**Calculated electronic permittivity and band gap of crystals that contain strontium**

For 7 crystals that contain strontium, the electronic permittivity and band gap were computed with PBEsol, using VASP 6.6.1. The results are given in the table.

| crystal | structure | electronic relative permittivity | band gap (eV) |
|---|---|---|---|
| SrBiSbO6 | P312 | 4.0 | 1.734 |
| SrTaSbO6 | F-43m | 4.5 | 2.896 |
| Ba2SrWO6 | R-3 | 4.5 | 2.975 |
| SrSi6N8 | Imm2 | 4.7 | 3.117 |
| Sr2CaMoO6 | Fm-3m | 4.8 | 2.062 |
| Sr4Se3S | Pm-3m | 5.3 | 2.079 |
| Ba2SrZrTi2O9 | P-3m1 | 5.9 | 2.130 |

Looking at the band gap column, the largest value is 3.117 eV for SrSi6N8 and the smallest is 1.734 eV for SrBiSbO6. The electronic permittivity and the band gap do not appear to be related in any clear way for these crystals.